Table of electron affinity, ionisation energy and minimum direct gap for films with (100) faces

The table below lists the electron affinity, ionisation energy and minimum direct gap of 12 films with (100) faces, calculated with PBE in Quantum ESPRESSO 7.5.

```
crystal         crystal structure                   film  electron affinity (eV)  ionisation energy (eV)  minimum direct gap (eV)
Ga2In3As5(100)              I-4m2                  4.3 Å                     4.0                   5.050                     1.08
BaGaCuP2(100)               I-4m2                  7.9 Å                     3.3                   3.635                     0.29
CaTa2O6(100)             P4_2/mnm                  7.4 Å                     4.4                   7.655                     3.23
SiSn(100)                    Pmm2       10.7 Å, H-capped                     3.7                   4.527                     0.83
Cs2PdI2F4(100)               C2/m                  4.4 Å                     4.5                   5.302                     0.75
Ga4InP5(100)                 Imm2                  7.9 Å                     4.0                   5.351                     1.33
Mg5ZnO6(100)                 C2/m                 19.2 Å                     1.9                   5.059                     3.33
Mg2ZnO3(100)                 C2/m                 19.2 Å                     2.7                   5.169                     2.60
Si5Ge(100)                   Imm2        7.8 Å, H-capped                     3.5                   4.729                     1.21
Sr2ZrHfO6(100)               I4/m                 11.6 Å                     2.1                   5.956                     3.86
ZrO2(100)                       –  7 Å, O at the surface                     3.9                   7.418                     3.65
SiGe2(100)                   C2/m        6.0 Å, H-capped                     3.2                   4.621                     1.52
```

There is a broad tendency for a higher ionisation energy to go with a larger minimum direct gap. The tendency does not hold for Cs2PdI2F4(100) and SiGe2(100). The ionisation energy is 5.302 eV for Cs2PdI2F4(100) and 4.621 eV for SiGe2(100), while the minimum direct gap is 0.75 eV and 1.52 eV respectively, so the minimum direct gap of Cs2PdI2F4(100) is smaller. For Ga2In3As5(100), the ionisation energy is 5.050 eV and the minimum direct gap 1.08 eV. For Mg5ZnO6(100), the figures are 5.059 eV and 3.33 eV, so a similar ionisation energy comes with a clearly different minimum direct gap.